## Computed density and mean nearest-neighbour distance for a set of crystals of two elements

For 11 crystals of two elements, the table reports density and mean nearest-neighbour distance as obtained from calculations with PET-OMAD-S+D3(BJ). These calculations were carried out in UPET 0.3.1. The mean atomic mass is not a calculated result. It follows directly from the chemical formula.

| crystal | structure | mean atomic mass (u) | density (g/cm³) | mean nearest-neighbour distance (Å) |
|---|---|---|---|---|
| HfO2 | fluorite | 70.2 | 11.154 | 2.167 |
| Bi2Te3 | R-3m | 160.2 | 8.430 | 3.062 |
| NbAs2 | C2/m | 80.9 | 7.876 | 2.569 |
| PbF4 | C2/c | 56.6 | 7.383 | 2.189 |
| Ga3Fe | P4_2/mnm | 66.3 | 7.381 | 2.324 |
| AgI | wurtzite | 117.4 | 6.042 | 2.752 |
| ZrO2 | Pbca | 41.1 | 5.259 | 2.039 |
| NiO2 | CdI2 type | 30.2 | 5.137 | 1.856 |
| La2O3 | P6/mmm | 65.2 | 4.767 | 2.442 |
| BeO | wurtzite | 12.5 | 3.073 | 1.636 |
| SiO2 | Fddd | 20.0 | 2.426 | 1.613 |

Of the crystals listed, Bi2Te3 has the largest mean nearest-neighbour distance, at 3.062 Å. The smallest mean nearest-neighbour distance belongs to SiO2, at 1.613 Å. Crystals with a higher mean atomic mass tend to have a larger mean nearest-neighbour distance. The trend does not hold for HfO2 relative to La2O3. The mean atomic mass is higher for HfO2 (70.2 u) than for La2O3 (65.2 u). The mean nearest-neighbour distance of HfO2 (2.167 Å) is nonetheless smaller than that of La2O3 (2.442 Å).